Using r2SCAN in the unnamed plane-wave code, the degree of spin polarisation near the Fermi level and maximum atomic spin moment were calculated for 11 crystals of four elements, and the results are tabulated below. Before the calculations, the structures were relaxed using PBE.

```
crystal,degree of spin polarisation (%),max. spin moment of an atom (μB)
GdCdHgPt (F-43m),6.2,7.10
BaLaCo2O6 (P4/mmm),56.2,2.00
FeCoNiPd (P4mm),67.9,3.03
TaCo3Rh3W (P-4m2),73.7,1.26
Sr2TiRuO6 (P4/mmm),89.8,1.11
Sc2V2SiGe (P4mm),27.5,0.22
SrMgVO4 (I4mm),96.1,0.77
TiV3SnC3 (P3m1),5.9,1.61
TiWCN (P3m1),27.8,0.53
HfTi2PbO6 (R32),90.4,0.60
LaPrV2O6 (P4/mmm),100.0,2.26
```

Sorting by degree of spin polarisation near the Fermi level does not bring the maximum atomic spin moment into any clear order. Splitting the table, the 5 crystals that contain oxygen give a mean degree of spin polarisation near the Fermi level of 86.5 %, and the rest give 34.8 %. The highest degree of spin polarisation near the Fermi level belongs to LaPrV2O6 and the lowest degree of spin polarisation near the Fermi level to TiV3SnC3.